This file covers 10 crystals that contain lithium. Their band gaps are results of calculations with PBE in Quantum ESPRESSO, not measured values. Structural relaxation was carried out separately, with PBEsol, before the properties were computed. Mean atomic masses are included for reference. They follow from the formula of each crystal.

| crystal | mean atomic mass (u) | band gap (eV) |
|---|---|---|
| LiAu3 (Cu3Au type) | 149.5 | 0.0 |
| Na2LiTe3 (Cmcm) | 72.6 | 0.0 |
| Li4Ag2BiSb (P4/nmm) | 71.8 | 0.0 |
| LiIn3O2 (R-3m) | 63.9 | 0.0 |
| BaLiP (P-62m) | 58.4 | 0.8 |
| Li2NbAgS4 (P-42m) | 42.9 | 2.1 |
| Li2CuAgS2 (P-4m2) | 41.6 | 0.2 |
| Li5ReO6 (C2/m) | 26.4 | 2.3 |
| LiCo2CuO8 (Immm) | 26.4 | 0.0 |
| LiC (Immm) | 9.5 | 3.3 |

The band gap and the mean atomic mass broadly move in opposite directions: where the band gap is larger, the mean atomic mass is usually lower. The tendency does not hold for BaLiP and LiCo2CuO8. Although the band gap of BaLiP is larger (0.8 eV compared with 0.0 eV), its mean atomic mass, 58.4 u, is higher than that of LiCo2CuO8, 26.4 u.